For this entry we calculated the volume per atom, density of states near the Fermi level and Young's modulus of 12 crystals that contain lead, using PBEsol as implemented in the unnamed code.

```json
[
  {"crystal": "CdPbSeS", "structure": "P4/mmm", "volume per atom (Å³)": 24.18, "DOS within 0.2 eV of the Fermi level (states/eV per atom)": 0.2, "Young's modulus (GPa)": 75.03},
  {"crystal": "CdPbSe2", "structure": "P4/mmm", "volume per atom (Å³)": 25.39, "DOS within 0.2 eV of the Fermi level (states/eV per atom)": 0.2, "Young's modulus (GPa)": 70.56},
  {"crystal": "TiFePb2O6", "structure": "P4/mmm", "volume per atom (Å³)": 11.59, "DOS within 0.2 eV of the Fermi level (states/eV per atom)": 0.2, "Young's modulus (GPa)": 231.77},
  {"crystal": "GeSn2Pb2", "structure": "Imm2", "volume per atom (Å³)": 34.87, "DOS within 0.2 eV of the Fermi level (states/eV per atom)": 0.2, "Young's modulus (GPa)": 41.44},
  {"crystal": "HgSnPb2Te4", "structure": "P4/mmm", "volume per atom (Å³)": 31.31, "DOS within 0.2 eV of the Fermi level (states/eV per atom)": 0.3, "Young's modulus (GPa)": 49.09},
  {"crystal": "SnPb7", "structure": "P3m1", "volume per atom (Å³)": 40.40, "DOS within 0.2 eV of the Fermi level (states/eV per atom)": 0.3, "Young's modulus (GPa)": 24.13},
  {"crystal": "ZrPb2", "structure": "Cmcm", "volume per atom (Å³)": 24.64, "DOS within 0.2 eV of the Fermi level (states/eV per atom)": 0.4, "Young's modulus (GPa)": 92.28},
  {"crystal": "PtPbTeSe", "structure": "P4/mmm", "volume per atom (Å³)": 23.94, "DOS within 0.2 eV of the Fermi level (states/eV per atom)": 0.4, "Young's modulus (GPa)": 83.84},
  {"crystal": "La2Al3Pb", "structure": "Pmm2", "volume per atom (Å³)": 25.68, "DOS within 0.2 eV of the Fermi level (states/eV per atom)": 0.4, "Young's modulus (GPa)": 109.74},
  {"crystal": "Mn3Ge2Pb", "structure": "P6/mmm", "volume per atom (Å³)": 15.77, "DOS within 0.2 eV of the Fermi level (states/eV per atom)": 0.5, "Young's modulus (GPa)": 206.06},
  {"crystal": "ThPb", "structure": "R-3m", "volume per atom (Å³)": 29.09, "DOS within 0.2 eV of the Fermi level (states/eV per atom)": 0.8, "Young's modulus (GPa)": 85.53},
  {"crystal": "FeCo2Pb", "structure": "Heusler", "volume per atom (Å³)": 13.58, "DOS within 0.2 eV of the Fermi level (states/eV per atom)": 1.4, "Young's modulus (GPa)": 95.97}
]
```

The Young's modulus ranges from 24.13 GPa for SnPb7 up to 231.77 GPa for TiFePb2O6. Crystals with a larger volume per atom tend to have a lower Young's modulus, though this is a tendency and not a strict rule. For La2Al3Pb and PtPbTeSe the rule breaks down. The volume per atom is 25.68 Å³ for La2Al3Pb and 23.94 Å³ for PtPbTeSe, while the Young's modulus is 109.74 GPa for La2Al3Pb and 83.84 GPa for PtPbTeSe, so the Young's modulus of La2Al3Pb is higher. Split the table in two: the 3 crystals that contain tin average 38.22 GPa in Young's modulus, and the rest average 116.75 GPa.

These results do not show whether all the crystals here can be made. Some of them exist only on paper.